### Table of density, formation energy, band gap and volume per atom for crystals that contain indium

The density, formation energy, band gap and volume per atom given here for 12 crystals that contain indium are calculated values, obtained with r2SCAN+D3(BJ) in the unnamed plane-wave code.

| crystal | structure | density (g/cm³) | formation energy (eV/atom) | band gap (eV) | volume per atom (Å³) |
|---|---|---|---|---|---|
| In4CuAg | I422 | 8.52 | -0.0050 | 0.0 | 20.47 |
| InB2N3 | R32 | 3.53 | -0.2643 | 0.0 | 14.00 |
| InAuO2 | P4/mmm | 9.74 | -0.3519 | 0.0 | 14.65 |
| In2SbBr | Cm | 5.29 | -0.3585 | 0.7 | 33.87 |
| Al2In2As3P | Amm2 | 4.57 | -0.4853 | 1.5 | 24.49 |
| InS | rock salt | 5.54 | -0.6188 | 0.0 | 22.03 |
| GaIn3Se4 | Pm | 5.37 | -0.6553 | 0.8 | 28.21 |
| Ga3InSe4 | P2_1/m | 5.15 | -0.6608 | 1.2 | 25.79 |
| Hf2InPt2Sb | I-42d | 12.92 | -1.0296 | 1.0 | 21.06 |
| AlInS3 | R32 | 4.07 | -1.0461 | 2.2 | 19.44 |
| In2O3 | Pbcn | 7.53 | -1.8573 | 1.6 | 12.24 |
| GaInO3 | R32 | 6.98 | -1.9485 | 2.4 | 11.06 |

As a rule, crystals whose formation energy is higher have a smaller band gap. One departure is seen for In2SbBr, whose formation energy of -0.3585 eV/atom is higher than the -0.6188 eV/atom of InS, while its band gap of 0.7 eV is larger than the 0.0 eV of InS.